# Change in volume per atom and distance to the site's neighbours of point defects in crystals that contain nitrogen

We calculated the change in volume per atom and distance to the site's neighbours of 12 point defects in crystals that contain nitrogen with PET-OMAD-S. The calculations were run in UPET. The results are in the table.

```json
[
  {"crystal": "HfTiN2", "crystal structure": "P-3m1", "defect": "25% C", "change in volume (%)": 2.617, "mean distance to neighbours (Å)": 2.232},
  {"crystal": "TaW7N8", "crystal structure": "Pm", "defect": "Bi-doped, cell of 32 atoms", "change in volume (%)": 13.613, "mean distance to neighbours (Å)": 2.867},
  {"crystal": "Al3Ga3PN5", "crystal structure": "P1", "defect": "20% S", "change in volume (%)": 10.904, "mean distance to neighbours (Å)": 2.346},
  {"crystal": "ScTiN2", "crystal structure": "P3m1", "defect": "5.56% S", "change in volume (%)": 3.072, "mean distance to neighbours (Å)": 2.385},
  {"crystal": "Zr2Hf5N7", "crystal structure": "R-3m", "defect": "20% Pb", "change in volume (%)": 12.360, "mean distance to neighbours (Å)": 3.082},
  {"crystal": "TaNbN", "crystal structure": "Cm", "defect": "11.1% Sn", "change in volume (%)": 1.337, "mean distance to neighbours (Å)": 2.380},
  {"crystal": "YSc2In2N5", "crystal structure": "R-3m", "defect": "20% C", "change in volume (%)": 2.385, "mean distance to neighbours (Å)": 2.394},
  {"crystal": "HfTi3AlN3", "crystal structure": "P-3m1", "defect": "16.7% O", "change in volume (%)": 0.022, "mean distance to neighbours (Å)": 2.221},
  {"crystal": "Nb4N3", "crystal structure": "I4/mmm", "defect": "B-doped, cell of 35 atoms", "change in volume (%)": 1.060, "mean distance to neighbours (Å)": 2.177},
  {"crystal": "ScN", "crystal structure": "rock salt", "defect": "6.25% Hf", "change in volume (%)": 0.058, "mean distance to neighbours (Å)": 2.206},
  {"crystal": "Y2Sc2AlN5", "crystal structure": "R3m", "defect": "Hf-doped, cell of 30 atoms", "change in volume (%)": -1.657, "mean distance to neighbours (Å)": 2.235},
  {"crystal": "ZrN", "crystal structure": "NiAs type", "defect": "25% P", "change in volume (%)": 10.788, "mean distance to neighbours (Å)": 2.600}
]
```

In the table, the distance to the site's neighbours ranges from 2.177 Å for B-doped Nb4N3 to 3.082 Å for Zr2Hf5N7 with 20% Pb. So Zr2Hf5N7 with 20% Pb has the largest distance to the site's neighbours and B-doped Nb4N3 the smallest distance to the site's neighbours. There is a trend in the table. Crystals with a larger change in volume per atom tend to have a larger distance to the site's neighbours. Al3Ga3PN5 with 20% S and YSc2In2N5 with 20% C go against this trend. The change in volume per atom of Al3Ga3PN5 with 20% S is larger (10.904 % against 2.385 %). But its distance to the site's neighbours is smaller (2.346 Å against 2.394 Å).